**Elemental crystals and their shear modulus and mean nearest-neighbour distance**

The shear modulus and mean nearest-neighbour distance of 14 elemental crystals were calculated with PW91 in GPAW, and the results are collected in the following table.

| crystal | shear modulus (GPa) | mean nearest-neighbour distance (Å) |
|---|---|---|
| Li (bcc) | 4.3 | 2.98 |
| Te (P3_221) | 15.5 | 2.89 |
| Au (fcc) | 18.0 | 2.95 |
| Sn (diamond) | 20.6 | 2.87 |
| Nb (bcc) | 23.1 | 2.86 |
| Ag (fcc) | 26.5 | 2.93 |
| Ti (fcc) | 34.5 | 2.90 |
| Ge (diamond) | 43.6 | 2.50 |
| Ta (bcc) | 62.3 | 2.87 |
| Si (diamond) | 62.7 | 2.37 |
| Fe (bcc) | 84.2 | 2.46 |
| Mo (bcc) | 114.7 | 2.74 |
| Rh (fcc) | 146.6 | 2.72 |
| Ir (fcc) | 218.8 | 2.74 |

- A higher shear modulus is, for most entries, accompanied by a smaller mean nearest-neighbour distance.
- The trend does not hold for Ir and Si. Although the shear modulus of Ir, 218.8 GPa, is higher than that of Si, 62.7 GPa, the mean nearest-neighbour distance of Ir (2.74 Å) is larger than that of Si (2.37 Å).
- With 218.8 GPa, Ir has the highest shear modulus of all entries, whereas the shear modulus of Li, 4.3 GPa, is the lowest.